# Computed longitudinal speed of sound and band gap of crystals of space group Pmn2_1

We calculate the longitudinal speed of sound and band gap of 8 crystals of space group Pmn2_1 with PBEsol in the unnamed code and collect the values in the table below.

| crystal | longitudinal speed of sound (km/s) | band gap (eV) |
|---|---|---|
| Ca2Cl3F | 4.480 | 4.64 |
| VSnO4 | 4.878 | 0.00 |
| Ge7C | 5.168 | 0.00 |
| YTaO4 | 5.480 | 4.42 |
| ZrHfN | 5.593 | 0.00 |
| ScTaO4 | 5.912 | 4.09 |
| NiPdSi2 | 6.237 | 0.00 |
| TiWO5 | 6.284 | 0.91 |

Across these crystals, the longitudinal speed of sound does not follow the band gap in any clear way. The band gaps here come from PBEsol, which usually gives smaller values than experiment.